Set out below are the maximum atomic spin moment and maximum gap near the Fermi level of 7 aluminium vacancies. Every value was calculated with VASP, using LAK. The crystal structures had previously been relaxed with r2SCAN.

\begin{tabular}{lrrrr}
\hline
crystal & crystal structure & defect & max. spin moment of an atom (μB) & max. gap near the Fermi level (eV) \\
\hline
Al5InN6 & R3 & Al vacancy (site 2 of 3), cell of 23 atoms & 0.6 & 1.98 \\
Sc2AlGaO6 & R3 & Al vacancy, cell of 39 atoms & 0.5 & 4.10 \\
Al2GaInN4 & Pm & Al vacancy (site 2 of 2), cell of 31 atoms & 0.5 & 1.56 \\
AlN & wurtzite & Al vacancy, cell of 35 atoms & 0.5 & 3.65 \\
Al2GaInO6 & R3 & Al vacancy (site 1 of 2), cell of 39 atoms & 0.5 & 3.13 \\
LaAlO3 & I4/mcm & Al vacancy, cell of 39 atoms & 0.2 & 4.10 \\
Sc2AlInN4 & P-4m2 & Al vacancy, cell of 31 atoms & 0.2 & 1.39 \\
\hline
\end{tabular}

No evident connection between the maximum gap near the Fermi level and the maximum atomic spin moment emerges from these values. For the other crystals the mean maximum gap near the Fermi level is 3.95 eV, while for the 4 that contain indium it is 2.02 eV.